## Lattice parameter a and density across a set of crystals of the CsCl type

The table lists 8 crystals of the CsCl type together with their lattice parameter a and density, as calculated with r2SCAN in GPAW. We did not calculate the mean atomic mass. It is simply worked out from the formula.

```
crystal  a (Å)  density (g/cm³)  mean atomic mass (u)
KI        4.29              3.5                 83.00
YP        3.47              4.8                 59.94
CaTl      3.85              7.1                122.23
LiBi      3.61              7.6                107.96
PbO       3.18             11.6                111.60
AgAu      3.29             14.3                152.42
GaPt      3.10             14.8                132.40
CuPt      3.00             15.9                129.31
```

The density is highest for CuPt and lowest for KI, with values of 15.9 g/cm³ and 3.5 g/cm³. On the whole, the lattice parameter a goes down as the density goes up, although some crystals may not fit the trend. Compare CaTl with YP. The density is higher for CaTl (7.1 g/cm³ against 4.8 g/cm³), but the lattice parameter a of CaTl is larger (3.85 Å against 3.47 Å).